We report calculated lattice parameter b, volume per atom and density for 10 crystals of space group P2_1/m that contain silicon. Calculations used PBE in Quantum ESPRESSO.

| crystal | b (Å) | volume per atom (Å³) | density (g/cm³) |
|---|---|---|---|
| Ge2SiN4 | 3.047 | 11.992 | 4.54 |
| CoNi3Si4 | 3.282 | 12.103 | 5.96 |
| Ti2SiC | 3.074 | 13.000 | 4.34 |
| Ti2Ni2SiGe | 3.702 | 13.617 | 6.38 |
| NiPdSi2 | 3.404 | 13.698 | 6.71 |
| NiPtSiGe | 3.551 | 14.556 | 10.11 |
| PtIrSi2 | 3.577 | 14.901 | 12.36 |
| PdPtSi2 | 3.584 | 15.209 | 9.76 |
| ZrTiSi4 | 3.628 | 15.595 | 4.46 |
| ZrHfSi2 | 3.798 | 17.468 | 7.74 |

In most cases the lattice parameter b is larger where the volume per atom is larger. Compared with Ti2Ni2SiGe, PtIrSi2 has a larger volume per atom (14.901 Å³ against 13.617 Å³), while its lattice parameter b is smaller (3.577 Å against 3.702 Å). The largest lattice parameter b is found for ZrHfSi2, the smallest lattice parameter b for Ge2SiN4.